**Crystals of space group I4mm: minimum optical phonon frequency, maximum zone-centre phonon frequency without LO shift and volume per atom**

Calculations with PBE, run in SIESTA 5.4.2, supplied the minimum optical phonon frequency, maximum zone-centre phonon frequency without LO shift and volume per atom of the 7 crystals of space group I4mm collected in the table below.

```
crystal,min. optical phonon at Γ (cm⁻¹),"max. phonon at Γ, no LO shift (cm⁻¹)",volume per atom (Å³)
BaNi2SbAs,42,245.4,21.64
AlCoAg,132,312.6,14.13
WSiGe,168,363.2,14.69
KNa2AgO2,73,500.9,19.20
WSnS5,-31,533.8,32.10
KLi2AuO2,111,579.4,14.92
WSnO5,-162,992.4,19.43
```

AlCoAg has the smallest volume per atom in the table (14.13 Å³), and WSnS5 the largest (32.10 Å³). The minimum optical phonon frequency and the volume per atom tend to pull in opposite directions: where the minimum optical phonon frequency is higher, the volume per atom is usually smaller. The comparison between BaNi2SbAs and WSnO5 breaks the pattern. The minimum optical phonon frequency is 42 cm⁻¹ for BaNi2SbAs and −162 cm⁻¹ for WSnO5, but the volume per atom of BaNi2SbAs, 21.64 Å³, is larger than the 19.43 Å³ found for WSnO5.

In the table of phonon frequencies, a negative entry is the usual way of writing an imaginary frequency, and its presence tells us that the structure is not stable in this form.